### Calculated shear modulus, elastic constant C13 and minimum direct gap for crystals that contain fluorine

Below you will find 9 crystals that contain fluorine, each with its shear modulus, elastic constant C13 and minimum direct gap as calculated in GPAW 26.7.0 with PBE.

| crystal | structure | shear modulus (GPa) | C13 (GPa) | minimum direct gap (eV) |
|---|---|---|---|---|
| MgZnF4 | P-42_1m | 41.1 | 72.15 | 4.998 |
| Ca2PbF6 | P-3m1 | 28.8 | 56.72 | 4.972 |
| La2AsClF2 | P4mm | 27.5 | 49.68 | 0.328 |
| YHF2 | P4/mmm | 25.2 | 6.76 | 4.168 |
| BaZnAsF | P4/nmm | 23.1 | 32.53 | 0.268 |
| InF3 | R-3c | 21.1 | 21.42 | 3.859 |
| Cd3Br4F2 | I4/mmm | 9.3 | 10.14 | 1.688 |
| K2SnF6 | P-3m1 | 8.8 | 14.54 | 5.290 |
| Tl2SnF6 | P-3m1 | 7.0 | 15.84 | 4.381 |

As a rough guide, the crystals whose elastic constant C13 is higher are mostly also the ones whose shear modulus is higher. The tendency does not hold for Tl2SnF6 and YHF2. Although Tl2SnF6 has a higher elastic constant C13 (15.84 GPa against 6.76 GPa), its shear modulus (7.0 GPa) is lower than that of YHF2 (25.2 GPa). The elastic constant C13 ranges from 6.76 GPa for YHF2 up to 72.15 GPa for MgZnF4.